Computed defect formation energy, outward shift of the neighbours and maximum shift of a host atom of point defects in crystals that contain nitrogen

The table lists defect formation energy, outward shift of the neighbours and maximum shift of a host atom for 8 point defects in crystals that contain nitrogen. All values were calculated with MACE-MPA-0 in MACE 0.3.16.

| crystal | crystal structure | defect | defect formation energy (eV) | mean outward shift of neighbours (Å) | max. shift of a host atom (Å) |
|---|---|---|---|---|---|
| ScInN2 | Pmm2 | Sc-on-In antisite (site 1 of 3), cell of 24 atoms | -4.53 | 0.0 | 0.07 |
| Zr3HfCN3 | R3m | Zr-on-Hf antisite, cell of 32 atoms | 0.18 | 0.0 | 0.05 |
| ZrTiVN3 | P3m1 | N vacancy (next to 3 Ti and 3 V), cell of 23 atoms | 2.18 | 0.1 | 0.10 |
| SiGe5N8 | R-3m | N vacancy (next to 4 Ge), cell of 27 atoms | 2.26 | 0.0 | 0.20 |
| TiTaNb2N4 | P3m1 | Ti vacancy, +1.5% biaxial strain in the (0001) plane, cell of 31 atoms | 2.91 | 0.1 | 0.09 |
| Ta6CN2 | P-31m | Ta vacancy, cell of 26 atoms | 2.99 | 0.0 | 0.09 |
| Sr2BBrN2 | R-3m | N vacancy, cell of 23 atoms | 3.32 | -0.1 | 0.16 |
| SiGeN2O | Cm | N vacancy (next to 1 Ge and 2 Si), cell of 29 atoms | 3.53 | -0.1 | 0.34 |

Sorting by the defect formation energy roughly sorts the crystals by the maximum shift of a host atom as well, in the same direction. The tendency does not hold for the Ta vacancy in Ta6CN2 and the N vacancy in SiGe5N8. The Ta vacancy in Ta6CN2 has a higher defect formation energy (2.99 eV vs. 2.26 eV). Its maximum shift of a host atom is nonetheless smaller (0.09 Å vs. 0.20 Å). Of all entries, the N vacancy in SiGeN2O has the largest maximum shift of a host atom (0.34 Å). The Zr-on-Hf antisite in Zr3HfCN3 has the smallest (0.05 Å). We consider neutral defects only. Each energy assumes that atoms are exchanged with the pure elements.